### Maximum gap near the Fermi level and maximum atomic spin moment in a set of point defects in crystals that contain oxygen

The maximum gap near the Fermi level and maximum atomic spin moment shown for the following 10 point defects in crystals that contain oxygen were obtained by calculation, with r2SCAN+D3(BJ)-ATM as the method and the unnamed code as the code. The structures used here come from an earlier relaxation with r2SCAN.

| crystal | crystal structure | defect | max. gap near the Fermi level (eV) | max. spin moment of an atom (μB) |
|---|---|---|---|---|
| HfVO4 | P2_1 | Li interstitial, cell of 25 atoms | 1.13 | 1.148 |
| ScTaO4 | P2/c | Sc vacancy, cell of 23 atoms | 3.33 | 0.799 |
| CdSnO3 | R-3 | N-doped, cell of 40 atoms | 1.32 | 0.722 |
| Mg2Zn3O5 | Imm2 | Cu-doped, cell of 30 atoms | 0.61 | 0.653 |
| ZnWO4 | P2/c | 6.25% N | 1.36 | 0.628 |
| MgZnO2 | Cm | Zn vacancy (site 1 of 4), cell of 31 atoms | 2.24 | 0.495 |
| YAlO3 | R32 | Y vacancy, cell of 39 atoms | 4.06 | 0.466 |
| Na4SeSO8 | F222 | F-doped, cell of 28 atoms | 3.15 | 0.217 |
| Sr2HfSnO6 | C2/m | Sr vacancy, cell of 29 atoms | 4.85 | 0.187 |
| Sc2AlGaO6 | R3 | Si-doped, cell of 40 atoms | 4.78 | 0.078 |

On the whole, the maximum gap near the Fermi level and the maximum atomic spin moment move in opposite directions: a larger maximum gap near the Fermi level mostly goes with a smaller maximum atomic spin moment. Compare the Sc vacancy in ScTaO4 with ZnWO4 with 6.25% N: the maximum gap near the Fermi level is 3.33 eV for the Sc vacancy in ScTaO4 and 1.36 eV for ZnWO4 with 6.25% N, so the Sc vacancy in ScTaO4 has the larger maximum gap near the Fermi level. Its maximum atomic spin moment, however, is larger, 0.799 μB against 0.628 μB. Of all entries, Si-doped Sc2AlGaO6 shows the smallest maximum atomic spin moment, 0.078 μB, while the Li interstitial in HfVO4 shows the largest, 1.148 μB.